The table reports Young's modulus, maximum zone-centre phonon frequency without LO shift, elastic constant C44 and elastic constant C12 for 12 elemental crystals. These values were not measured but calculated, with PET-MAD-S 1.6 in UPET.

| crystal | structure | Young's modulus (GPa) | max. phonon at Γ, no LO shift (cm⁻¹) | C44 (GPa) | C12 (GPa) |
|---|---|---|---|---|---|
| Li | hcp | 14.9 | 301 | 4 | 14.1 |
| Sn | P6_3/mmc | 51.4 | 183 | 17 | 28.4 |
| Al | hcp | 80.9 | 331 | 17 | 75.1 |
| Lu | hcp | 52.1 | 107 | 20 | 35.0 |
| Zr | hcp | 84.7 | 155 | 23 | 67.3 |
| Ag | hcp | 81.9 | 161 | 24 | 67.3 |
| Cu | hcp | 130.8 | 256 | 38 | 117.7 |
| Hf | hcp | 122.2 | 110 | 42 | 59.0 |
| Ge | diamond | 89.8 | 286 | 44 | 42.1 |
| Si | P6_3/mmc | 137.4 | 509 | 46 | 53.7 |
| Ir | hcp | 363.5 | 202 | 100 | 146.0 |
| Fe | hcp | 398.0 | 300 | 136 | 154.4 |

The highest Young's modulus in the table is found for Fe (398.0 GPa), and the lowest Young's modulus for Li (14.9 GPa). Crystals with a higher Young's modulus tend to have a higher elastic constant C44 as well. One deviation is seen for Cu compared with Ge: the Young's modulus is higher for Cu (130.8 GPa) than for Ge (89.8 GPa), whereas the elastic constant C44 of Cu (38 GPa) is lower than that of Ge (44 GPa).